Each row of the table below is one of 8 point defects in crystals that contain gallium. The columns give the maximum atomic spin moment and gap between filled and empty levels, which we calculated with WC in SIESTA 5.4.2. As a first step, done beforehand, the crystal structures had been relaxed with PBE.

```
crystal     crystal structure                                      defect  max. spin moment of an atom (μB)  gap between filled and empty levels (eV)
ZnGa2O4                spinel                Zn vacancy, cell of 27 atoms                               0.4                                      0.00
GaIn3O6                    R3  In vacancy (site 2 of 3), cell of 39 atoms                               0.5                                      0.06
Al2Ga3InN6               P3m1            N interstitial, cell of 37 atoms                               0.6                                      0.42
AlGaO3                     Cm  Al vacancy (6-fold site), cell of 29 atoms                               0.5                                      0.05
GaIn4As5                  R3m  In vacancy (site 3 of 4), cell of 29 atoms                               0.2                                      0.00
ScAlGa2O6                  R3                  Mg-doped, cell of 40 atoms                               0.1                                      0.00
GaInN2                   P3m1  Ga vacancy (site 3 of 3), cell of 35 atoms                               0.7                                      0.02
GaInSbAs                 P3m1         As-on-Ga antisite, cell of 36 atoms                               0.0                                      0.00
```

The gap between filled and empty levels and the maximum atomic spin moment tended to move together. Crystals whose gap between filled and empty levels was larger mostly had a maximum atomic spin moment that was larger. The trend breaks for the In vacancy in GaIn3O6 and the Ga vacancy in GaInN2. Although the gap between filled and empty levels of the In vacancy in GaIn3O6 is larger (0.06 eV, compared with 0.02 eV for the Ga vacancy in GaInN2), the maximum atomic spin moment of the In vacancy in GaIn3O6 is smaller (0.5 μB, compared with 0.7 μB). The mean gap between filled and empty levels was 0.16 eV for the 3 crystals that contain aluminium and 0.02 eV for all the others.